**Computed band gap, mean nearest-neighbour distance and electron affinity of films with (11-20) faces that contain oxygen**

Here 14 films with (11-20) faces that contain oxygen appear with their band gap, mean nearest-neighbour distance and electron affinity, each computed with HSE06 using the unnamed code.

| crystal | crystal structure | film | band gap (eV) | mean nearest-neighbour distance (Å) | electron affinity (eV) |
|---|---|---|---|---|---|
| La2MgHfO6(11-20) | R-3 | 8.6 Å | 5.0 | 2.081 | 1.62 |
| SnPb3O6(11-20) | R-3 | 5.9 Å | 2.6 | 2.066 | 3.31 |
| In2O3(11-20) | R-3c | 11.0 Å | 2.0 | 2.092 | 5.54 |
| InBiO3(11-20) | R3c | 8.8 Å | 3.7 | 2.094 | 3.15 |
| MgTiO3(11-20) | R3c | 5.1 Å | 5.0 | 1.844 | 2.63 |
| GaBiTeO6(11-20) | P312 | 10.4 Å | 3.6 | 1.926 | 4.25 |
| SrTa2O6(11-20) | P-31m | 5.3 Å | 6.0 | 1.936 | 1.72 |
| Sr2ScBiO6(11-20) | R-3 | 5.8 Å | 3.0 | 2.078 | 3.32 |
| CdSnO3(11-20) | R3c | 8.3 Å | 2.2 | 2.045 | 5.23 |
| CuScO2(11-20) | R-3m | 8.0 Å | 3.5 | 1.882 | 1.43 |
| Sc6TeO12(11-20) | R-3 | 9.2 Å | 4.7 | 1.958 | 1.55 |
| ZnSiO3(11-20) | R-3 | 4.8 Å | 4.6 | 1.756 | 3.39 |
| Y2ZnNiO6(11-20) | R-3 | 8.1 Å | 2.0 | 1.930 | 5.37 |
| CoAs2O6(11-20) | P-31m | 9.6 Å | 3.6 | 1.795 | 4.83 |

A larger electron affinity tends to go with a smaller band gap. Compare MgTiO3(11-20) with CuScO2(11-20): MgTiO3(11-20) has the larger electron affinity (2.63 eV versus 1.43 eV) but the larger band gap (5.0 eV versus 3.5 eV).